### The minimum direct gap, density and volume per atom of crystals that contain oxygen from calculation

The table lists the calculated minimum direct gap, density and volume per atom of 12 crystals that contain oxygen, obtained with TPSS in VASP. Mean atomic masses are taken from the formulas, not from the calculations.

```
crystal             minimum direct gap (eV)  density (g/cm³)  mean atomic mass (u)  volume per atom (Å³)
MgCO3 (R-3c)                          5.800             2.96                  16.9                   9.5
ZnAl4CdO8 (F-43m)                     3.244             4.81                  29.6                  10.2
MgO (P6_3mc)                          3.574             2.77                  20.2                  12.1
ZnO (wurtzite)                        0.774             5.55                  40.7                  12.2
BeSO4 (I-4)                           7.393             2.35                  17.5                  12.4
HfTiGe2O6 (Fm-3m)                     1.794             6.21                  46.8                  12.5
BaSrHfTiO6 (F-43m)                    2.553             6.80                  54.7                  13.4
Ba2TaGaO6 (P4/mmm)                    1.738             7.69                  62.1                  13.4
Ba2TiSnO6 (Amm2)                      2.631             6.53                  53.7                  13.7
WMoO6 (Fm-3m)                         0.240             5.55                  47.0                  14.1
InAgO2 (R-3m)                         1.016             7.00                  63.7                  15.1
InAu7O4 (C2/m)                        0.672            11.57                 129.8                  18.6
```

In the table, the largest volume per atom belongs to InAu7O4 (18.6 Å³) and the smallest volume per atom to MgCO3 (9.5 Å³). The crystals with a higher mean atomic mass mostly also have a larger volume per atom. Against this tendency, Ba2TaGaO6 has a higher mean atomic mass than WMoO6 (62.1 u and 47.0 u) and still a smaller volume per atom (13.4 Å³ and 14.1 Å³).